Computed band gaps for a set of crystals of two elements

Listed here are 10 crystals of two elements together with their band gaps, as calculated in VASP at the r2SCAN level. Structural relaxation was carried out separately, with rev-vdW-DF2, before these values were calculated. The mean atomic mass column is derived from the formula, not from the calculations.

```
crystal  structure  mean atomic mass (u)  band gap (eV)
CrBr2    CdI2 type                    71          0.000
ReTe2    CdI2 type                   147          0.000
FeBr2    CdI2 type                    72          0.000
MnS2          Pa-3                    40          0.000
CrSe2    CdI2 type                    70          0.000
SnO         P4/nmm                    67          0.264
SnC          P-6m2                    65          0.537
Si3H         P-3m1                    21          1.084
GeSe2        I-42d                    77          1.524
GeSe2         Fdd2                    77          1.654
```

Among the 3 crystals that contain selenium, the band gap averages 1.059 eV. Among the remaining crystals it averages 0.269 eV. Within this set, the band gap and the mean atomic mass vary largely independently of each other.